Using VASP at the rev-vdW-DF2 level, the maximum atomic spin moment, degree of spin polarisation near the Fermi level and density of states near the Fermi level were worked out for 7 crystals of space group F-43m, as the table shows. The atomic positions and cells came from an earlier relaxation with PBEsol. The average atomic mass came from the formula alone, not from the calculations.

| crystal | mean atomic mass (u) | max. spin moment of an atom (μB) | degree of spin polarisation (%) | DOS within 0.2 eV of the Fermi level (states/eV per atom) |
|---|---|---|---|---|
| CaZrFe4 | 59.1 | 1.6 | 10.86 | 0.762 |
| CaTaFe4 | 74.1 | 1.7 | 15.25 | 0.801 |
| ScHfFe4 | 74.5 | 1.7 | 17.07 | 0.823 |
| CaHfFe4 | 73.7 | 1.6 | 17.31 | 0.804 |
| CaScFe4 | 51.4 | 1.5 | 20.58 | 0.857 |
| NbNi4Sn | 74.4 | 0.2 | 22.40 | 0.847 |
| ScHfMn4 | 73.9 | 0.5 | 39.74 | 1.236 |

Broadly, the crystals with the larger maximum atomic spin moments were those with the lower degrees of spin polarisation near the Fermi level. One exception was ScHfFe4 compared with CaZrFe4. Its maximum atomic spin moment was larger, at 1.7 μB versus 1.6 μB, but its degree of spin polarisation near the Fermi level, at 17.07 %, was higher than the 10.86 % of CaZrFe4. Among the 4 crystals that contain calcium, the maximum atomic spin moment averaged 1.6 μB, against 0.8 μB among the rest.